**Notes on elemental crystals: volume per atom and density**

The table lists 8 elemental crystals with their volume per atom and density. All values were calculated with rSCAN in VASP.

<table>
<tr><th>crystal</th><th>structure</th><th>volume per atom (Å³)</th><th>density (g/cm³)</th></tr>
<tr><td>Fe</td><td>bcc</td><td>11.7</td><td>7.93</td></tr>
<tr><td>Rh</td><td>hcp</td><td>13.8</td><td>12.39</td></tr>
<tr><td>Re</td><td>fcc</td><td>14.7</td><td>20.98</td></tr>
<tr><td>Ge</td><td>Cmmm</td><td>18.7</td><td>6.45</td></tr>
<tr><td>Ge</td><td>Cmcm</td><td>18.8</td><td>6.43</td></tr>
<tr><td>Sb</td><td>I4/mmm</td><td>27.8</td><td>7.28</td></tr>
<tr><td>Sn</td><td>diamond</td><td>35.5</td><td>5.55</td></tr>
<tr><td>Ca</td><td>Pm-3m</td><td>44.0</td><td>1.51</td></tr>
</table>

The volume per atom and the density tend to move in opposite directions. Where the volume per atom is larger, the density is mostly lower. Re is an exception. Its volume per atom is larger than that of Fe (14.7 Å³ against 11.7 Å³). Yet its density, 20.98 g/cm³, is higher than that of Fe, 7.93 g/cm³. Why is Re denser than Fe, when its volume per atom is larger? The answer lies in the mean atomic mass, 186.21 u for Re and 55.84 u for Fe. Density is this mass divided by the volume per atom. At the top of the range lies Re, with a density of 20.98 g/cm³. At the bottom lies Ca, with 1.51 g/cm³.